Calculated elastic constant C33, transverse speed of sound, lattice parameter a and Young's modulus of crystals of space group I4mm that contain silicon

Calculations with SevenNet-0 in SevenNet 0.13.0 gave the elastic constant C33, transverse speed of sound, lattice parameter a and Young's modulus of 6 crystals of space group I4mm that contain silicon. The table below shows the results.

```
crystal	C33 (GPa)	transverse speed of sound (km/s)	a (Å)	Young's modulus (GPa)
LaNi2SiGe	144.24	2.26	4.16	98
CoNiRuSi6	185.62	1.63	3.84	40
ScIrSi3	242.23	1.84	3.98	63
BaAuSi2Ge	60.82	1.35	4.52	36
Co2Ni2RuSi10	177.31	1.83	3.81	49
WSiGe	360.32	2.25	3.28	150
```

Crystals with a higher elastic constant C33 mostly have a smaller lattice parameter a. The tendency does not hold for ScIrSi3 and Co2Ni2RuSi10. The elastic constant C33 of ScIrSi3 is higher: 242.23 GPa against 177.31 GPa. But its lattice parameter a is larger: 3.98 Å against 3.81 Å.